**Computed band gap, effective hole mass and effective electron mass for crystals of space group I4/m that contain oxygen**

The table below lists the band gap, effective hole mass and effective electron mass of 7 crystals of space group I4/m that contain oxygen, all calculated with PBE in GPAW 26.7.0.

```json
[
  {"crystal": "Sr2ZrHfO6", "band gap (eV)": 3.84, "hole mass (mₑ)": 2.3, "electron mass (mₑ)": 0.7},
  {"crystal": "HfPbO3", "band gap (eV)": 2.44, "hole mass (mₑ)": 1.2, "electron mass (mₑ)": 0.4},
  {"crystal": "ZrSnPb2O6", "band gap (eV)": 2.31, "hole mass (mₑ)": 0.9, "electron mass (mₑ)": 0.3},
  {"crystal": "HfSnPb2O6", "band gap (eV)": 2.37, "hole mass (mₑ)": 1.0, "electron mass (mₑ)": 0.3},
  {"crystal": "PbTiO3", "band gap (eV)": 2.34, "hole mass (mₑ)": 1.2, "electron mass (mₑ)": 1.1},
  {"crystal": "ZrHfPb2O6", "band gap (eV)": 2.17, "hole mass (mₑ)": 0.8, "electron mass (mₑ)": 0.3},
  {"crystal": "Sr2BiAsO6", "band gap (eV)": 1.53, "hole mass (mₑ)": 1.0, "electron mass (mₑ)": 0.4}
]
```

The band gap and the effective hole mass tend to rise together: where the band gap is larger, the effective hole mass is mostly larger too. ZrSnPb2O6 and Sr2BiAsO6 go against this: ZrSnPb2O6 has the larger band gap of the two (2.31 eV against 1.53 eV), yet its effective hole mass is smaller (0.9 mₑ against 1.0 mₑ). Of all the crystals in the table, Sr2ZrHfO6 shows the largest band gap (3.84 eV) and Sr2BiAsO6 the smallest (1.53 eV).